Values for formation energy, density and mean nearest-neighbour distance of 13 crystals that contain hafnium come from PET-OMat-S calculations run in UPET 0.3.1. The mean atomic mass needs no calculation, just the formula.

\begin{tabular}{lrrrrr}
\hline
crystal & structure & formation energy (eV/atom) & mean atomic mass (u) & density (g/cm³) & mean nearest-neighbour distance (Å) \\
\hline
Hf5GaSn3 & P6\_3/mcm & -0.4759 & 146.48 & 11.62 & 2.850 \\
Hf8AlGe3 & P422 & -0.5639 & 139.40 & 11.80 & 2.774 \\
ZrHfNi2Sn2 & R3m & -0.6586 & 104.09 & 9.05 & 2.640 \\
BaHfInSi2 & Cmmm & -0.2192 & 97.36 & 6.58 & 2.783 \\
HfTa2C3 & Cmcm & -0.7877 & 96.07 & 13.75 & 2.251 \\
HfTiW2Si4 & Pmm2 & -0.2453 & 88.30 & 9.33 & 2.588 \\
Zr2Hf3N5 & Immm & -1.8166 & 78.80 & 11.04 & 2.251 \\
ZrHfC2 & Fd-3m & -0.9591 & 73.43 & 9.53 & 2.333 \\
HfNi2Si2 & I4/mmm & -0.7553 & 70.41 & 8.64 & 2.387 \\
Hf2RuSiN4 & Pmmm & -0.8258 & 67.77 & 10.52 & 2.067 \\
HfNb2N3 & P2/m & -1.2276 & 67.72 & 9.98 & 2.212 \\
Hf3Cr3CN5 & P3m1 & -0.9911 & 64.46 & 10.30 & 2.140 \\
HfTiRuN3 & P3m1 & -1.0267 & 61.57 & 9.82 & 2.135 \\
\hline
\end{tabular}

BaHfInSi2 has the highest formation energy (-0.2192 eV/atom), Zr2Hf3N5 the lowest (-1.8166 eV/atom). A higher formation energy usually goes with a larger mean nearest-neighbour distance. An exception: Hf2RuSiN4 has a higher formation energy than Zr2Hf3N5 (-0.8258 eV/atom, -1.8166 eV/atom), and still its mean nearest-neighbour distance is smaller (2.067 Å, 2.251 Å). The 5 crystals that contain nitrogen have a mean formation energy of -1.1776 eV/atom, the others -0.5831 eV/atom.